## Crystals that contain sulfur compared by volume per atom, Young's modulus and bulk modulus

For 13 crystals that contain sulfur, the volume per atom, Young's modulus and bulk modulus were calculated with PET-MAD-S 1.6 in UPET 0.3.1, and the results are collected below.

```
crystal            volume per atom (Å³)  Young's modulus (GPa)  bulk modulus (GPa)
Cs2Pd2PtS4 (Fmmm)                 27.21                     27                  25
Mg5Te4S (R3m)                     31.29                     37                  38
Sn4SeS7 (R3m)                     24.01                     69                  46
Cd3Sn2PbS6 (Pm)                   22.93                     62                  49
Mg6TeSe2S3 (P3m1)                 25.54                     48                  49
Mg6TeSeS4 (P3)                    24.88                     50                  51
Hg4SeS3 (P-43m)                   27.04                     34                  52
W2S3O3 (C2/m)                     20.77                     90                  53
Mg4Zn2CdHgS8 (Cm)                 22.58                     58                  62
Zn4CdS5 (R3m)                     20.66                     75                  70
MgZn4S5 (I-4m2)                   20.16                     81                  72
Be3CdSeS3 (Amm2)                  17.76                     93                  77
OsS2 (Pa-3)                       14.96                    324                 177
```

At 177 GPa, the bulk modulus of OsS2 is the highest in the table. At the other end stands Cs2Pd2PtS4, whose bulk modulus of 25 GPa is the lowest. The volume per atom and the bulk modulus largely run against each other: a larger volume per atom usually comes with a lower bulk modulus. One exception is Hg4SeS3, which has a larger volume per atom than Sn4SeS7 (27.04 Å³ against 24.01 Å³) but a higher bulk modulus (52 GPa against 46 GPa).